## Tabulated band gap, ionisation energy and electron affinity for films that contain magnesium

In the table that follows, 9 films that contain magnesium are listed together with their band gap, ionisation energy and electron affinity, as calculated with HISS in the unnamed plane-wave code. All calculations were performed on structures that had been relaxed with HSE06 beforehand.

```
crystal,crystal structure,film,band gap (eV),ionisation energy (eV),electron affinity (eV)
Mg2CdHgTe4(11-20),P3m1,4.6 Å,3.264,6.29,3.031
La2MgMnO6(11-20),R-3,5.5 Å,3.577,7.50,3.919
MgZn2P2(11-20),P-3m1,3.9 Å,2.469,5.63,3.165
Mg2CdSeS2(100),Cmc2_1,18.5 Å,3.962,7.15,3.188
MgHgTe2(110),I-42d,9.1 Å,2.503,6.11,3.611
Mg2ZnCdSe4(100),I-42m,5.9 Å,1.980,6.93,4.948
La2MgHfO6(11-20),R-3,5.7 Å,5.520,6.96,1.437
MgNiO3(0001),R-3,4.5 Å,4.034,6.32,2.290
Sr2MgSb2(100),Cmc2_1,9.5 Å,1.201,4.05,2.851
```

At one end of the range lies La2MgHfO6(11-20), with a band gap of 5.520 eV, and at the other end lies Sr2MgSb2(100), with a band gap of 1.201 eV. Crystals with a larger band gap tend to have a higher ionisation energy as well. Comparison of Mg2CdHgTe4(11-20) with Mg2ZnCdSe4(100) shows a departure from this pattern. The band gap of Mg2CdHgTe4(11-20) is larger (3.264 eV compared with 1.980 eV), whereas its ionisation energy is lower (6.29 eV compared with 6.93 eV). A similar exception is presented by La2MgHfO6(11-20) relative to La2MgMnO6(11-20). The band gap of La2MgHfO6(11-20) is larger (5.520 eV against 3.577 eV), while its ionisation energy is lower, with 6.96 eV compared with 7.50 eV. The mean band gap is 4.377 eV among the 3 crystals that contain oxygen and 2.563 eV among the remaining ones.